Each row gives one of 7 gold-doped crystals that contain nitrogen, with the gap between filled and empty levels, change in volume per atom and maximum atomic spin moment calculated with r2SCAN in the unnamed plane-wave code.

| crystal | crystal structure | defect | gap between filled and empty levels (eV) | change in volume (%) | max. spin moment of an atom (μB) |
|---|---|---|---|---|---|
| Si3N4 | P31c | Au-doped, cell of 28 atoms | 0.000 | 3.3 | 0.378 |
| ZnGeN2 | Pna2_1 | Au-doped, cell of 32 atoms | 0.250 | 2.0 | 0.321 |
| GaN | wurtzite | Au-doped, cell of 36 atoms | 0.000 | 2.0 | 0.493 |
| Mg2InSbN4 | Pmn2_1 | Au-doped, cell of 32 atoms | 0.319 | 1.5 | 0.278 |
| Si2N2O | Cmc2_1 | Au-doped, cell of 40 atoms | 0.762 | 1.4 | 0.259 |
| MgCN2 | P6_3/mmc | Au-doped, cell of 72 atoms | 0.597 | 1.2 | 0.425 |
| Ge3N4 | P6_3/m | Au-doped, cell of 42 atoms | 0.487 | 0.4 | 0.299 |

- The change in volume per atom mostly falls as the gap between filled and empty levels rises across the table.
- One exception is Au-doped Si2N2O. It has a larger gap between filled and empty levels than Au-doped Ge3N4, 0.762 eV against 0.487 eV, but a larger change in volume per atom, 1.4 % against 0.4 %.
- Au-doped Si3N4 has the largest change in volume per atom in the table (3.3 %). The smallest belongs to Au-doped Ge3N4 (0.4 %).